The table lists the minimum direct gap and volume per atom of 12 crystals of space group P3m1, calculated with optB86b-vdW in VASP.

```
crystal      minimum direct gap (eV)  volume per atom (Å³)
ZnPbS2                           1.5                26.021
SiSeS                            1.4                19.920
ZnPbSe2                          1.3                29.755
W2Se3S                           1.3                19.890
WMoTe2S2                         1.3                21.471
ZnPbTe2                          1.3                36.322
MgPb5Te3Se3                      1.1                38.693
HfSiC2                           0.9                13.143
InAlN2                           0.9                13.073
PtSeS                            0.7                20.490
Al6SbAs3P2                       0.5                23.347
MgCd5Te3Se3                      0.3                31.625
```

Of the crystals listed, MgPb5Te3Se3 had the largest volume per atom (38.693 Å³) and InAlN2 the smallest (13.073 Å³). The values gave no indication of a clear link between the minimum direct gap and the volume per atom.